Using GPAW 26.7.0 and the SCAN method, we computed the band gaps for 9 crystals that contain bromine, and the table gathers them in one place. The atomic positions and cell shapes come from an earlier relaxation with r2SCAN, a different method from the one used for the values themselves. One column is different in kind: the mean atomic mass is simply worked out from the formula of each crystal.

```
crystal     structure  mean atomic mass (u)  band gap (eV)
K2TeBrF6        Fm-3m                 39.97          0.000
KS3Br             R3m                 43.04          1.817
BBr3           P6_3/m                 62.63          0.320
ZnCd2Br4F2       Immm                 71.98          2.402
Ga4Br7           R-3m                 76.20          2.379
LaBr3          P6_3/m                 94.66          3.715
CsGeBr3           R3m                 89.05          1.455
KSn2Br5        I4/mcm                 84.50          2.545
ZnCd2Br4F2     P4/mmm                 71.98          1.946
```

The band gap and the mean atomic mass are broadly linked, in that crystals with a larger band gap mostly show a higher mean atomic mass. Compare ZnCd2Br4F2 (Immm) and CsGeBr3: the band gap is larger for ZnCd2Br4F2 (Immm) (2.402 eV, against 1.455 eV), while the mean atomic mass is lower (71.98 u, against 89.05 u).